This table gives calculated mean nearest-neighbour distance and density of 13 crystals that contain silver. The calculations were done with PET-MAD-S 1.6 in UPET. Mean atomic mass follows from the formula alone and is not a result of the calculations.

| crystal | structure | mean nearest-neighbour distance (Å) | mean atomic mass (u) | density (g/cm³) |
|---|---|---|---|---|
| AgPbF6 | P-1 | 2.07 | 53.63 | 5.72 |
| LiInAg2 | Heusler | 2.85 | 84.38 | 7.85 |
| Ag2O3 | Fdd2 | 1.99 | 52.75 | 7.08 |
| Ag2Te | antifluorite | 2.91 | 114.45 | 7.54 |
| Ti4Cu3Ag | Amm2 | 2.61 | 61.25 | 6.85 |
| Hf4CuAg | C2/m | 2.87 | 147.56 | 12.59 |
| InAgSe2 | I4_1/amd | 2.71 | 95.16 | 6.98 |
| LiAgF4 | P2_1/c | 1.91 | 31.80 | 4.07 |
| Cu3Ag | C2/m | 2.57 | 74.63 | 9.50 |
| La2MgInAg4 | P4/mmm | 3.12 | 106.05 | 7.50 |
| AgMo | Cmme | 2.70 | 101.91 | 10.22 |
| AgMo6S8 | R-3 | 2.42 | 62.67 | 5.58 |
| Ag5Bi3Sb4 | Pmm2 | 3.00 | 137.78 | 9.05 |

No crystal in the table exceeds the density of Hf4CuAg, 12.59 g/cm³, and none falls below that of LiAgF4, 4.07 g/cm³. Mean atomic mass and density mostly change together, with higher mean atomic masses going along with higher densities. The trend does not always hold. La2MgInAg4 has a higher mean atomic mass than Cu3Ag (106.05 u against 74.63 u), yet its density is lower: 7.50 g/cm³ compared with 9.50 g/cm³. Density is mean atomic mass over volume per atom. For La2MgInAg4, the volume per atom is 23.5 Å³, against 13.0 Å³ for Cu3Ag. This is why La2MgInAg4 is the less dense of the two, even though its atoms are heavier. Averaged over the 3 crystals that contain copper, the density is 9.65 g/cm³. For the remaining crystals it is 7.16 g/cm³.